### Exercise: comparing density of states near the Fermi level, maximum shift of a host atom, defect formation energy and outward shift of the neighbours across carbon vacancies in crystals that contain nitrogen

For this exercise, 10 carbon vacancies in crystals that contain nitrogen were calculated with PBEsol in VASP, and the table gives their density of states near the Fermi level, maximum shift of a host atom, defect formation energy and outward shift of the neighbours.

| crystal | crystal structure | defect | DOS within 0.4 eV of the Fermi level (states/eV per atom) | max. shift of a host atom (Å) | defect formation energy (eV) | mean outward shift of neighbours (Å) |
|---|---|---|---|---|---|---|
| Nb4CN3 | P-3m1 | C vacancy, cell of 31 atoms | 0.327 | 0.036 | 1.678 | 0.0 |
| Nb3CN2 | P-6m2 | C vacancy, cell of 23 atoms | 0.336 | 0.029 | 1.990 | 0.0 |
| Hf4C3N | R-3m | C vacancy (site 1 of 2), cell of 31 atoms | 0.204 | 0.073 | 2.001 | 0.1 |
| TaMoCN | P-6m2 | C vacancy, cell of 31 atoms | 0.419 | 0.119 | 1.489 | 0.1 |
| Hf2Ti2C3N | R3m | C vacancy (site 3 of 3), cell of 31 atoms | 0.246 | 0.082 | 1.466 | 0.1 |
| Hf2TiC2N | I4mm | C vacancy (next to 5 Hf and 1 Ti), cell of 29 atoms | 0.248 | 0.151 | 1.225 | 0.1 |
| Ti2CN | P4/mmm | C vacancy, cell of 31 atoms | 0.317 | 0.092 | 0.760 | 0.1 |
| HfNbCN | R3m | C vacancy, cell of 27 atoms | 0.358 | 0.105 | 1.567 | 0.1 |
| Hf2Ti2CN3 | R-3m | C vacancy, cell of 31 atoms | 0.316 | 0.115 | 1.194 | 0.1 |
| TiNbCN | R3m | C vacancy, cell of 27 atoms | 0.380 | 0.154 | 0.917 | 0.1 |

Of the crystals in the table, the C vacancy in Hf4C3N has the highest defect formation energy, 2.001 eV, and the C vacancy in Ti2CN the lowest, 0.760 eV. Crystals with a larger maximum shift of a host atom mostly have a lower defect formation energy. Not every pair follows this. Although the C vacancy in TaMoCN has a larger maximum shift of a host atom than the C vacancy in Ti2CN (0.119 Å against 0.092 Å), its defect formation energy is higher (1.489 eV against 0.760 eV). Splitting the table helps: the 5 crystals that contain titanium average 1.112 eV in defect formation energy, while the others average 1.745 eV.

These are neutral defects. Their energies are for exchange of atoms with the pure elements.